## Table of effective hole mass and volume per atom for crystals of space group Imm2

In the table I have put together the effective hole mass and volume per atom of 16 crystals of space group Imm2. I calculated every value myself in CP2K 2026.2 at the LDA level. I should point out that these calculations cannot tell whether every one of these crystals can be made. Some of them exist only on paper.

```
crystal,hole mass (mₑ),volume per atom (Å³)
As3N5,1.389,10.974
Ge2N2O,1.397,13.263
Mg4Cd3O7,1.316,13.348
ZnCdSn2O4,0.557,15.972
B3Sb2As,0.233,15.979
Ga3AsP2,0.177,20.502
SiGe5,0.093,21.406
Zn3Hg2SeS4,0.154,21.547
AlGa2SbP2,0.182,22.324
Mg7SeS6,0.731,22.907
Zn5Te2Se2S,0.208,23.261
Al2InAs3,0.180,23.899
Cd4HgS5,0.171,24.474
AlGa2Sb3,0.086,27.991
Al2GaIn2Sb5,0.074,30.256
ZnCdHgTe3,0.073,31.505
```

I found the largest volume per atom for ZnCdHgTe3, at 31.505 Å³, while the smallest belongs to As3N5, at 10.974 Å³. When I compared the volume per atom with the effective hole mass, a larger volume per atom was most of the time linked to a smaller effective hole mass. An example that breaks the pattern is Mg7SeS6 compared with Ga3AsP2. Its volume per atom (22.907 Å³) is larger than that of Ga3AsP2 (20.502 Å³), and still its effective hole mass (0.731 mₑ) is larger than the 0.177 mₑ of Ga3AsP2. I split the table into the 3 crystals that contain oxygen and the rest. The first group has a mean volume per atom of 14.194 Å³, the second one of 22.848 Å³.